### Results: Debye temperature and volume per atom of crystals of four elements

For 9 crystals of four elements, we calculated the Debye temperature and volume per atom with PET-OMat-S in UPET, and the results are collected below. Unlike the other columns, the mean atomic mass comes straight from the formula rather than from the calculations.

```
crystal,structure,elastic Debye temperature (K),mean atomic mass (u),volume per atom (Å³)
Ga2In2SbAs3,R3m,231.87,89.45,28.3
Al2In3As3P2,R3m,298.72,68.51,25.8
NiPtIr2Si4,Pm,389.61,93.82,14.2
Mg2CrMoN4,P-6m2,874.66,31.57,9.3
BeCd2Se2S,Imm2,248.35,70.64,23.8
Y3Au3Se4S2,R3,158.16,103.14,26.7
AlGa3InSb5,Pm,231.07,95.98,31.3
AlGaInAs3,Pm,296.15,72.72,25.6
ScAl2In3N6,Cm,486.72,43.95,13.9
```

- Mg2CrMoN4 has the highest Debye temperature in the table, at 874.66 K, while Y3Au3Se4S2 has the lowest Debye temperature, at 158.16 K.
- Broadly speaking, crystals whose Debye temperature is higher mostly have a smaller volume per atom.
- This does not hold for Al2In3As3P2 and BeCd2Se2S. The Debye temperature of Al2In3As3P2 is higher (298.72 K against 248.35 K), but its volume per atom of 25.8 Å³ is larger than the 23.8 Å³ of BeCd2Se2S.